# Crystals that contain titanium and their longitudinal speed of sound, Young's modulus, Debye temperature and mean nearest-neighbour distance

Here you find calculated longitudinal speed of sound, Young's modulus, Debye temperature and mean nearest-neighbour distance for 6 crystals that contain titanium. The method is PBEsol, and the program is GPAW 26.7.0.

```
crystal         structure  longitudinal speed of sound (km/s)  Young's modulus (GPa)  elastic Debye temperature (K)  mean nearest-neighbour distance (Å)
TiNb            CsCl type                               4.763                   26.4                            151                                 2.79
Ti3Ag          Cu3Au type                               4.928                   57.1                            236                                 2.85
TiBr2            fluorite                               4.253                   67.5                            267                                 2.82
TiMo3                Cmmm                               6.261                  249.2                            433                                 2.69
Li2TiAl           Heusler                               7.069                  114.4                            586                                 2.67
MgTiO3   cubic perovskite                               9.353                  236.9                            750                                 2.06
```

- Ti3Ag has the largest mean nearest-neighbour distance in the table, with 2.85 Å. MgTiO3 has the smallest mean nearest-neighbour distance, with 2.06 Å.
- Compare the longitudinal speed of sound and mean nearest-neighbour distance columns. Mostly, where the longitudinal speed of sound is higher, the mean nearest-neighbour distance is smaller.
- Compare Ti3Ag (longitudinal speed of sound 4.928 km/s, mean nearest-neighbour distance 2.85 Å) with TiNb (longitudinal speed of sound 4.763 km/s, mean nearest-neighbour distance 2.79 Å). Ti3Ag has the higher longitudinal speed of sound, yet the larger mean nearest-neighbour distance.